This section reports minimum direct gap, formation energy and volume per atom of 6 crystals of space group P3m1 that contain antimony, computed with r2SCAN+D3(BJ) in the unnamed plane-wave code. The results say nothing about whether every crystal listed can be produced. Some of them exist only on paper.

| crystal | minimum direct gap (eV) | formation energy (eV/atom) | volume per atom (Å³) |
|---|---|---|---|
| SbTeI | 1.053 | −0.38 | 36.5 |
| ScSbTe3 | 1.049 | −0.59 | 35.4 |
| Bi5SbTe7Se2 | 0.228 | −0.28 | 33.2 |
| AlGa2Sb3 | 0.769 | −0.22 | 28.6 |
| SbAs5Te7Se2 | 0.147 | −0.02 | 27.5 |
| AlGa2SbAs2 | 0.153 | −0.34 | 24.6 |

A larger volume per atom mostly goes with a larger minimum direct gap in this set. A counterexample is Bi5SbTe7Se2 against AlGa2Sb3: its volume per atom is larger (33.2 Å³ against 28.6 Å³), but its minimum direct gap of 0.228 eV is smaller than the 0.769 eV of AlGa2Sb3. Of the crystals listed, SbTeI has the largest volume per atom, at 36.5 Å³, and AlGa2SbAs2 the smallest, at 24.6 Å³.